### Bulk modulus, transverse speed of sound and effective hole mass of crystals that contain arsenic

This table holds calculated bulk modulus, transverse speed of sound and effective hole mass for 17 crystals that contain arsenic. The method is PBEsol, the program VASP 6.6.1.

| crystal | structure | bulk modulus (GPa) | transverse speed of sound (km/s) | hole mass (mₑ) |
|---|---|---|---|---|
| In4AsP3 | I-42m | 63.64 | 2.48 | 0.07 |
| Al3Ga3Sb2As3P | Cm | 66.50 | 2.90 | 0.16 |
| KNa2As | Heusler | 22.97 | 2.32 | 0.18 |
| Ca3AsN | Pm-3m | 65.52 | 4.09 | 0.19 |
| Al3SbAsP | C222_1 | 69.02 | 3.20 | 0.24 |
| Al5As4P | I-4m2 | 75.13 | 3.43 | 0.25 |
| Al4Sb2AsP | I-4 | 65.27 | 3.03 | 0.26 |
| BaAsH | R3m | 32.54 | 1.94 | 0.26 |
| MgSiAsP | I2_12_12_1 | 68.55 | 3.13 | 0.27 |
| AlB2AsP2 | I-4m2 | 123.65 | 5.07 | 0.28 |
| Al6As5N | P31m | 84.51 | 3.37 | 0.30 |
| Li4Mg4As3P | P-43m | 50.77 | 3.74 | 0.30 |
| Al2Ga2SbAs3 | Pmm2 | 65.37 | 2.85 | 0.31 |
| Al4AsP3 | I-42m | 83.13 | 4.03 | 0.32 |
| Ga2Sb2As3P | Pm | 35.27 | 1.88 | 0.39 |
| TiIrAs | half-Heusler | 186.58 | 2.54 | 0.42 |
| Na4HgAs2 | R-3m | 22.15 | 1.70 | 0.58 |

At 5.07 km/s, the transverse speed of sound of AlB2AsP2 is the highest in the table. At 1.70 km/s, that of Na4HgAs2 is the lowest. Crystals with a higher bulk modulus mostly have a higher transverse speed of sound as well. TiIrAs and Ca3AsN run against this: TiIrAs has the higher bulk modulus (186.58 GPa against 65.52 GPa), yet its transverse speed of sound is lower (2.54 km/s against 4.09 km/s). Al3Ga3Sb2As3P is a further exception: its bulk modulus is higher than that of Li4Mg4As3P (66.50 GPa against 50.77 GPa), yet its transverse speed of sound is lower (2.90 km/s against 3.74 km/s).

Calculations of this kind do not show whether all these crystals can be made. Some exist only on paper.